# Calculated density of states near the Fermi level, density, volume per atom and formation energy for crystals that contain aluminium

The table lists the density of states near the Fermi level, density, volume per atom and formation energy of 11 crystals that contain aluminium, all calculated with PBE in SIESTA.

```
crystal,DOS within 0.2 eV of the Fermi level (states/eV per atom),density (g/cm³),volume per atom (Å³),formation energy (eV/atom)
Al2CuPt (P-3m1),0.424,7.796,16.65,-0.404
ScAl3 (Cu3Au type),0.340,3.004,17.40,-0.460
AlCo2CuO4 (C2/m),0.354,5.491,10.30,-1.010
AlGaSbN (P-6m2),0.519,4.435,21.76,0.681
AlGaAsP3 (P3m1),0.146,3.207,22.83,-0.150
Al3CoRh (P3m1),0.718,5.459,14.77,-0.612
AlCuIr (Fmmm),0.466,11.098,14.10,-0.100
Al3CoCu (P3m1),0.278,4.702,14.37,-0.404
TiNbAl5Mo (P4/mmm),0.610,4.802,16.06,-0.273
AlCu2Ag (R-3m),0.274,7.756,14.02,-0.099
Al4As3N (Amm2),0.112,3.611,19.93,-0.480
```

No crystal in the table exceeds the volume per atom of AlGaAsP3, and none falls below that of AlCo2CuO4. The density and the volume per atom tend to move in opposite directions. Where the density is higher, the volume per atom is mostly smaller. Al2CuPt and Al3CoCu go against this tendency. Al2CuPt has the higher density (7.796 g/cm³ against 4.702 g/cm³), yet its volume per atom, 16.65 Å³, is larger than that of Al3CoCu, 14.37 Å³. For Al2CuPt, the larger volume per atom is outweighed by heavier atoms. Its mean atomic mass is 78.15 u, compared with 40.69 u for Al3CoCu, which makes Al2CuPt the denser of the two. The comparison of AlGaSbN with ScAl3 gives one more exception. With 4.435 g/cm³, the density of AlGaSbN is higher than the 3.004 g/cm³ of ScAl3, but the volume per atom of AlGaSbN is larger, 21.76 Å³ against 17.40 Å³. Despite the larger volume per atom, the density of AlGaSbN exceeds that of ScAl3, because the mean atomic mass of AlGaSbN is 58.12 u while that of ScAl3 is 31.48 u. Averaged over the 5 crystals that contain copper, the volume per atom is 13.89 Å³. The remaining crystals average 18.79 Å³.

A calculation of this kind does not establish that a crystal can be made. Several of the crystals listed exist only on paper.